### Table of calculated formation energy, volume per atom and Fermi velocity for crystals of three elements

For 9 crystals of three elements, the formation energy, volume per atom and Fermi velocity were calculated with optB88-vdW using SIESTA 5.4.2. The results are collected in the following table.

```
crystal                formation energy (eV/atom)  volume per atom (Å³)  mean Fermi velocity (×10⁵ m/s)
LuCdSn (half-Heusler)                     -0.1120                27.063                             5.9
SrAlSi (P-6m2)                            -0.5370                25.090                             5.8
LaAlSi (P-6m2)                            -0.6727                23.332                             4.1
Al2CoNi (Cm)                              -0.5188                12.192                             3.4
Al2CoIr (Heusler)                         -0.8129                12.902                             3.3
NiPtRu2 (Pmmm)                             0.1179                13.666                             2.8
TiTaN2 (Imm2)                             -1.7049                10.429                             2.4
CoNiCu (Imm2)                              0.0914                11.161                             2.3
Fe2GeP (P-6m2)                            -0.1331                12.947                             2.0
```

There is a general tendency for the volume per atom to be larger in crystals with a higher Fermi velocity. Not every pair follows the trend, however. Al2CoNi has a higher Fermi velocity than NiPtRu2, with 3.4 ×10⁵ m/s compared with 2.8 ×10⁵ m/s, but its volume per atom of 12.192 Å³ is smaller than the 13.666 Å³ of NiPtRu2. The comparison of TiTaN2 with Fe2GeP gives a further counterexample. Here TiTaN2 has the higher Fermi velocity (2.4 ×10⁵ m/s versus 2.0 ×10⁵ m/s), and its volume per atom, at 10.429 Å³, is nevertheless smaller than the value of 12.947 Å³ for Fe2GeP.